### Calculated Fermi velocity and formation energy of crystals of space group P4/mmm that contain platinum

Here we summarize PBE calculations in CP2K of the Fermi velocity and formation energy for 10 crystals of space group P4/mmm that contain platinum.

| crystal | mean Fermi velocity (×10⁵ m/s) | formation energy (eV/atom) |
|---|---|---|
| CoPt | 3.803 | -0.11 |
| Hf2CuPt | 3.545 | -0.63 |
| PtRh | 3.954 | -0.02 |
| CdPtS2 | 8.720 | -0.16 |
| Y2ZnPt | 4.587 | -0.80 |
| TiPtSi2 | 4.388 | -0.54 |
| Zn2PdPt | 7.698 | -0.53 |
| Mn2PdPt | 6.090 | -0.39 |
| Fe2PdPt | 4.081 | -0.19 |
| Zr2NiPt | 3.905 | -0.64 |

In this table there is no clear relation between the formation energy and the Fermi velocity. The formation energy spans from -0.80 eV/atom for Y2ZnPt to -0.02 eV/atom for PtRh.